### Computed density of states near the Fermi level, minimum optical phonon frequency and maximum zone-centre phonon frequency without LO shift across crystals that contain palladium

For 9 crystals that contain palladium, the density of states near the Fermi level, minimum optical phonon frequency and maximum zone-centre phonon frequency without LO shift were calculated with LDA using Quantum ESPRESSO, and the results are given below.

```
crystal      structure  DOS within 0.2 eV of the Fermi level (states/eV per atom)  min. optical phonon at Γ (cm⁻¹)  max. phonon at Γ, no LO shift (cm⁻¹)
PdPtSi    half-Heusler                                                        0.4                           187.14                                 338.9
TaPd            P4/mmm                                                        0.7                           133.15                                 188.5
Li2AgPd        Heusler                                                        0.2                           130.53                                 439.8
Li2AuPd        Heusler                                                        0.2                           128.73                                 454.9
Li2CdPd        Heusler                                                        0.3                           103.75                                 431.3
HfInPd2        Heusler                                                        0.6                            94.68                                 159.9
HfGaPd2        Heusler                                                        0.6                            89.58                                 154.8
SrPd5           P6/mmm                                                        0.9                            63.91                                 271.3
SrPd2As2        I4/mmm                                                        0.4                            26.65                                 222.3
```

- A mean density of states near the Fermi level of 0.2 states/eV per atom holds for the 3 crystals that contain lithium, and a mean of 0.6 states/eV per atom for all others.
- In this table, the maximum zone-centre phonon frequency without LO shift tends to fall as the density of states near the Fermi level rises.
- Against this tendency, SrPd5 combines a higher density of states near the Fermi level than HfInPd2 (0.9 states/eV per atom against 0.6 states/eV per atom) with a maximum zone-centre phonon frequency without LO shift that is higher (271.3 cm⁻¹ against 159.9 cm⁻¹).